This table gives formation energy and mean nearest-neighbour distance for 14 crystals that contain molybdenum, all values calculated with PBE+D3(BJ) in VASP.

```
crystal	formation energy (eV/atom)	mean nearest-neighbour distance (Å)
Mo4Te7Se (Pm)	-0.2722	2.703
ReWMo2Se8 (Pmm2)	-0.5095	2.522
TiMo3Te4Se4 (P3m1)	-0.5295	2.615
Mo2TeSe3 (P-3m1)	-0.5569	2.563
Mo2TeSe3 (Pmn2_1)	-0.5636	2.560
ReMoS4 (P-3m1)	-0.6885	2.396
WMoSe3S (Pmn2_1)	-0.6948	2.489
W3MoSe4S4 (P-6m2)	-0.7539	2.471
Mo2TeS3 (P-6m2)	-0.7685	2.484
W3MoSe3S5 (Cm)	-0.8120	2.436
TaMo3Se4S4 (P3m1)	-0.8582	2.470
NbMo3Se4S4 (P3m1)	-0.8663	2.460
W3MoS8 (Imm2)	-0.9634	2.404
TiMoS4 (P-3m1)	-1.1203	2.408
```

Among these crystals the mean nearest-neighbour distance is largest for Mo4Te7Se (2.703 Å) and smallest for ReMoS4 (2.396 Å). Mean nearest-neighbour distance and formation energy tend to rise together, a larger mean nearest-neighbour distance mostly going with a higher formation energy. TaMo3Se4S4 departs from this: its mean nearest-neighbour distance is larger than that of ReMoS4 (2.470 Å against 2.396 Å), yet its formation energy is lower (−0.8582 eV/atom against −0.6885 eV/atom).